## Computed formation energy, volume per atom and density of states near the Fermi level for a set of crystals of space group P4mm

The following table contains calculated formation energy, volume per atom and density of states near the Fermi level for 18 crystals of space group P4mm. All calculations used LDA and were run in GPAW.

```
crystal    formation energy (eV/atom)  volume per atom (Å³)  DOS within 0.2 eV of the Fermi level (states/eV per atom)
TaNb2Ru2W                       −0.19                 15.47                                                        0.8
TaCoNiSi                        −0.34                 12.02                                                        0.7
TaAlCoRu                        −0.51                 13.32                                                        0.6
TiTaCuRu                        −0.24                 14.14                                                        0.6
Ta3Ag3Sn2                        0.06                 17.54                                                        0.5
RuMoSi3Ge                       −0.35                 13.28                                                        0.5
Zr3Ag3Sn2                       −0.30                 19.17                                                        0.4
Al3CoNiRu                       −0.67                 11.83                                                        0.4
ZnAlGe                           0.18                 16.82                                                        0.4
ZnAlIn                           0.13                 19.03                                                        0.4
LiZnAl                          −0.01                 16.00                                                        0.3
ZnAlGa                           0.08                 16.39                                                        0.3
Al3NiPtIr                       −0.85                 12.87                                                        0.3
Al3NiIrRu                       −0.78                 12.50                                                        0.3
TaMoSi3Ge                       −0.45                 13.99                                                        0.2
TaWSi2Ge2                       −0.29                 14.35                                                        0.2
WMoSi2Ge2                       −0.30                 13.84                                                        0.1
WMoSi3Ge                        −0.41                 13.48                                                        0.1
```

The formation energy ranges from −0.85 eV/atom for Al3NiPtIr to 0.18 eV/atom for ZnAlGe. Crystals with a larger volume per atom generally also have a higher formation energy, although the trend is not without exceptions.

Zr3Ag3Sn2 and LiZnAl depart from this trend: Zr3Ag3Sn2 has the larger volume per atom (19.17 Å³ against 16.00 Å³), yet its formation energy is lower (−0.30 eV/atom against −0.01 eV/atom). Zr3Ag3Sn2 and ZnAlIn have almost the same volume per atom (19.17 Å³ and 19.03 Å³) but clearly different values of formation energy (−0.30 eV/atom and 0.13 eV/atom).